We ran LDA calculations in CP2K 2026.2 for 8 films with (11-20) faces. The table gives the resulting surface energy, band gap and density of states near the Fermi level for each of them.

| crystal | crystal structure | film | surface energy (J/m²) | band gap (eV) | DOS within 0.2 eV of the Fermi level (states/eV per atom) |
|---|---|---|---|---|---|
| MoC(11-20) | WC type | 10.2 Å | 4.041 | 0.0 | 0.432 |
| Y(11-20) | hcp | 9.0 Å | 1.214 | 0.0 | 1.861 |
| La2Ni2I(11-20) | P-6m2 | 8.1 Å | 1.140 | 0.0 | 1.099 |
| NiGe(11-20) | R-3m | 5.6 Å | 1.130 | 0.0 | 0.581 |
| LaHg2(11-20) | P6/mmm | 5.0 Å | 1.072 | 0.0 | 1.295 |
| SnC(11-20) | R-3m | 7.1 Å | 0.782 | 0.0 | 0.163 |
| CdSnAs2(11-20) | R-3m | 8.0 Å | 0.667 | 0.0 | 0.432 |
| ScCoTeSe(11-20) | P3m1 | 3.7 Å | 0.645 | 0.0 | 1.196 |

MoC(11-20) has the highest surface energy of all entries (4.041 J/m²), while ScCoTeSe(11-20) has the lowest (0.645 J/m²). In this table, the density of states near the Fermi level and the surface energy show no clear relation.